Density of states near the Fermi level, density and volume per atom of crystals that contain silicon

Here are 9 crystals that contain silicon, with their density of states near the Fermi level, density and volume per atom as calculated with r2SCAN using VASP. Mean atomic mass comes straight from the formula rather than from the calculations.

| crystal | structure | DOS within 0.2 eV of the Fermi level (states/eV per atom) | density (g/cm³) | volume per atom (Å³) | mean atomic mass (u) |
|---|---|---|---|---|---|
| SiPb3 | P-6m2 | 0.537 | 9.36 | 28.8 | 162.42 |
| Si2GeC | Pmm2 | 0.065 | 3.77 | 15.5 | 35.20 |
| Pt3IrSi2Ge2 | Pm | 0.241 | 13.13 | 15.5 | 122.36 |
| Ti2SiGe3 | C2 | 0.335 | 6.16 | 15.4 | 56.95 |
| WSi | WC type | 0.308 | 11.91 | 14.8 | 105.96 |
| ZrTiWSi6 | P2 | 0.236 | 6.23 | 14.6 | 54.60 |
| PtWMoSi3 | Amm2 | 0.655 | 10.91 | 14.2 | 93.19 |
| FePdSi4 | R-3m | 0.300 | 5.37 | 14.2 | 45.77 |
| TiIrSi4 | Amm2 | 0.425 | 7.02 | 13.9 | 58.74 |

Looking at density alone, Pt3IrSi2Ge2 leads with 13.13 g/cm³, and Si2GeC trails with 3.77 g/cm³. As a rule, density and mean atomic mass rise together in this table. Not every pair fits. With a density of 11.91 g/cm³, WSi is ahead of SiPb3 at 9.36 g/cm³, but its mean atomic mass of 105.96 u is lower than the 162.42 u of SiPb3. Roomier packing explains it. In SiPb3 the volume per atom is 28.8 Å³, while in WSi it is 14.8 Å³, so SiPb3 ends up less dense despite its heavier atoms.

Not every crystal listed here is guaranteed to be makeable. Calculations of this kind cannot settle that, and some exist only on paper.